Crystals of space group C2/m that contain tin compared by density and mean nearest-neighbour distance

For this comparison I took 7 crystals of space group C2/m that contain tin and calculated their density and mean nearest-neighbour distance with MACE-MPA-0, using MACE.

```
crystal    density (g/cm³)  mean nearest-neighbour distance (Å)
HfSnO4                 7.1                                2.061
SiGeSn2                5.1                                2.535
GeSn                   6.7                                2.767
SnPb5S6                6.9                                2.970
SnPb5Se6               7.6                                3.074
SnPb4Te4S              7.5                                3.135
SnPb5Te6               7.6                                3.246
```

The mean nearest-neighbour distance and the density largely move in step: the larger the one, the higher the other, as a rule. The rule does not hold for GeSn compared with HfSnO4. Its mean nearest-neighbour distance is larger (2.767 Å versus 2.061 Å), but its density is lower (6.7 g/cm³ versus 7.1 g/cm³). Averaging the density gives 7.4 g/cm³ for the 4 crystals that contain lead and 6.3 g/cm³ for all the others.